## Crystals that contain chlorine: band gaps

The calculations used GLLB-SC as implemented in GPAW 26.7.0. They were carried out for 14 crystals that contain chlorine. The table gives the resulting band gaps. The crystal structures had been relaxed with PBE before these calculations. The mean atomic mass depends only on the formula. It is not an output of the calculations.

| crystal | band gap (eV) | mean atomic mass (u) |
|---|---|---|
| Tl2SnCl6 (Fm-3m) | 4.61 | 82.24 |
| BaCaCl2F2 (R-3m) | 7.52 | 47.72 |
| Na4AgCl5 (Immm) | 5.20 | 37.71 |
| BaClF (P4/nmm) | 9.57 | 63.93 |
| PbBrCl (P4/nmm) | 5.00 | 107.52 |
| RbClO3 (R3m) | 8.13 | 33.78 |
| CaClF (P4/nmm) | 9.82 | 31.51 |
| PbCl2 (rutile) | 5.27 | 92.70 |
| Cs2Sn2Br3Cl3 (P4mm) | 1.43 | 84.93 |
| Cs2CdCl4 (I4/mmm) | 5.33 | 74.29 |
| RbTl5BrCl5 (Pmmm) | 4.73 | 113.71 |
| LiCl (NiAs type) | 10.28 | 21.20 |
| CsRbSnBr2Cl4 (I-4m2) | 3.98 | 70.97 |
| SrClF (P4/nmm) | 10.15 | 47.36 |

- The largest band gap in the table belongs to LiCl, with 10.28 eV. The smallest belongs to Cs2Sn2Br3Cl3, with 1.43 eV.
- Where the band gap is larger, the mean atomic mass is mostly lower.
- Compare PbCl2 with CsRbSnBr2Cl4. PbCl2 has the larger band gap of the two, 5.27 eV against 3.98 eV. Its mean atomic mass is still higher, 92.70 u against 70.97 u. This pair is an exception.
- The 3 crystals that contain tin have a mean band gap of 3.34 eV. The others have a mean of 7.36 eV.